## Distance to the site's neighbours and change in volume per atom in a set of point defects in crystals that contain selenium

Here are 13 point defects in crystals that contain selenium. For each one the table gives the distance to the site's neighbours and change in volume per atom. These are calculated values, from r2SCAN runs in GPAW.

| crystal | crystal structure | defect | mean distance to neighbours (Å) | change in volume (%) |
|---|---|---|---|---|
| SnPb3Se4 | Pm-3m | 25% Cl | 3.076 | 0.9 |
| ZnCd2Hg3Se6 | Cm | 16.7% Cl | 3.044 | 9.0 |
| MgSn2Se2S | P-3m1 | Cl-doped, cell of 24 atoms | 3.015 | 1.5 |
| Zn4CdSe5 | R3m | I-doped, cell of 30 atoms | 2.940 | 2.9 |
| MgHgSe2 | P3m1 | 25% Sb | 2.815 | 4.9 |
| Nb4GaSe8 | F-43m | 12.5% Te | 2.724 | 2.1 |
| MgHg2Te2Se | P3m1 | 25% Ag | 2.689 | -2.7 |
| Cd2HgTe2Se | P3m1 | 25% As | 2.633 | -4.0 |
| Zn3SeS2 | Cm | 25% Sb | 2.600 | 5.9 |
| Zn5CdSe3S3 | P3m1 | Sb-doped, cell of 36 atoms | 2.560 | 2.1 |
| Cu2SeBr | R3m | 25% Cl | 2.422 | -1.8 |
| Cd4Se3S | P-43m | Al-doped, cell of 32 atoms | 2.398 | -0.3 |
| InCuSe2 | I-42d | 25% W | 2.390 | 5.5 |

These crystals show no clear relation between distance to the site's neighbours and change in volume per atom. Al-doped Cd4Se3S and InCuSe2 with 25% W have almost the same distance to the site's neighbours: 2.398 Å and 2.390 Å. Their change in volume per atom differs clearly, -0.3 % against 5.5 %.